For 12 crystals that contain iron, density of states near the Fermi level and net spin moment per atom were calculated with PBEsol using GPAW and are tabulated below. All calculations used structures relaxed earlier with PBE.

| crystal | DOS within 0.2 eV of the Fermi level (states/eV per atom) | net moment per atom (μB) |
|---|---|---|
| FePd3 (I4/mmm) | 0.748 | 1.012 |
| Fe4S3O3 (R32) | 0.863 | 0.971 |
| FeCoNi2B4 (Pmm2) | 0.474 | 0.153 |
| Fe2Pd3Pt3 (P-4m2) | 1.032 | 1.083 |
| Fe4Co3 (R3) | 1.070 | 2.109 |
| RbScFeN2 (P-4m2) | 0.665 | 0.451 |
| FeNi (R-3m) | 0.904 | 1.594 |
| CdFe4PbB4 (Cmmm) | 0.599 | 0.428 |
| YHfFe2Co2 (Imm2) | 0.932 | 0.827 |
| FeMo3N4 (P2/m) | 0.604 | 0.334 |
| FeB (Pnma) | 0.797 | 0.576 |
| FeRe2SnC (P4/mmm) | 0.955 | 0.246 |

Crystals with a higher density of states near the Fermi level mostly have a larger net spin moment per atom. The trend does not hold for FeRe2SnC and FePd3. FeRe2SnC has the higher density of states near the Fermi level, 0.955 states/eV per atom against 0.748 states/eV per atom, but its net spin moment per atom is smaller, 0.246 μB against 1.012 μB. The density of states near the Fermi level is highest for Fe4Co3 (1.070 states/eV per atom) and lowest for FeCoNi2B4 (0.474 states/eV per atom). The mean density of states near the Fermi level is 0.623 states/eV per atom among the 3 crystals that contain boron and 0.864 states/eV per atom among the others.